Listed below are 14 crystals of four elements together with their maximum zone-centre phonon frequency without LO shift, mean nearest-neighbour distance and bulk modulus. The values come from PET-OMAD-S calculations performed in UPET. The mean atomic mass requires no calculation beyond the chemical formula of each crystal.

| crystal | structure | max. phonon at Γ, no LO shift (cm⁻¹) | mean atomic mass (u) | mean nearest-neighbour distance (Å) | bulk modulus (GPa) |
|---|---|---|---|---|---|
| TiNbMoSi6 | P2 | 397 | 45.0 | 2.5291 | 164 |
| Ti3V3Al2C4 | P3m1 | 671 | 33.2 | 2.1505 | 171 |
| Si2SnPbO8 | Cmmm | 791 | 42.5 | 1.8464 | 218 |
| Al2Ga5Sb3As4 | R3m | 355 | 76.3 | 2.5043 | 56 |
| GaIn2Te2Se | P3m1 | 126 | 105.6 | 2.9336 | 47 |
| LaY3Pt4Bi4 | Cm | 174 | 168.5 | 2.8593 | 90 |
| Si3Ge3PbC | Pmm2 | 743 | 65.2 | 2.1840 | 78 |
| Li4Al2CdPd | R3m | 409 | 37.6 | 2.6086 | 56 |
| Mg2Cd2HgTe5 | R3m | 263 | 111.2 | 2.7990 | 38 |
| TiTa2Al8W | Imm2 | 359 | 67.5 | 2.6954 | 131 |
| KLaAsCl | R3m | 174 | 72.1 | 3.0395 | 28 |
| Ga3In3Sb5P | Cm | 320 | 99.5 | 2.5986 | 48 |
| Y2Al3SiSn | Cm | 325 | 57.9 | 2.7283 | 76 |
| YPbPS | P4/mmm | 210 | 89.8 | 2.8688 | 73 |

A higher bulk modulus usually goes with a higher maximum zone-centre phonon frequency without LO shift in this table. A case that does not fit is the comparison of LaY3Pt4Bi4 (bulk modulus 90 GPa, maximum zone-centre phonon frequency without LO shift 174 cm⁻¹) with Al2Ga5Sb3As4 (bulk modulus 56 GPa, maximum zone-centre phonon frequency without LO shift 355 cm⁻¹), where the higher bulk modulus is accompanied by a lower maximum zone-centre phonon frequency without LO shift. Likewise, TiNbMoSi6 has a higher bulk modulus than Si3Ge3PbC (164 GPa and 78 GPa, respectively), but a lower maximum zone-centre phonon frequency without LO shift (397 cm⁻¹ and 743 cm⁻¹).